The table gives volume per atom, density and birefringence of 9 crystals of space group P31m. These are calculated values, obtained with r2SCAN in the unnamed code.

```
crystal,volume per atom (Å³),density (g/cm³),"birefringence, extraordinary less ordinary index"
Al5InN6,11.141,4.1,0.047
Al5GaN6,10.565,3.8,0.043
Al3Ga2InN6,11.512,5.0,0.042
AlGa5N6,11.207,5.7,0.033
Al2Ga3InN6,11.627,5.5,0.026
Be5CdTe6,24.431,5.2,0.021
Mg5CdTe6,34.049,4.1,0.019
Cs4Au6S5,33.439,6.2,-0.251
Zr2TiZn3N6,11.761,6.0,-0.353
```

The birefringence ranges from -0.353 for Zr2TiZn3N6 to 0.047 for Al5InN6. The trend is negative. Crystals whose birefringence is higher usually show a smaller volume per atom. An exception: Mg5CdTe6 has a higher birefringence than Zr2TiZn3N6 (0.019, -0.353), but a larger volume per atom (34.049 Å³, 11.761 Å³). For crystals that contain aluminium (5 of them), the average birefringence is 0.038. For the others it is -0.141. Some of these crystals exist only on paper. Calculations like these do not show which ones can be made.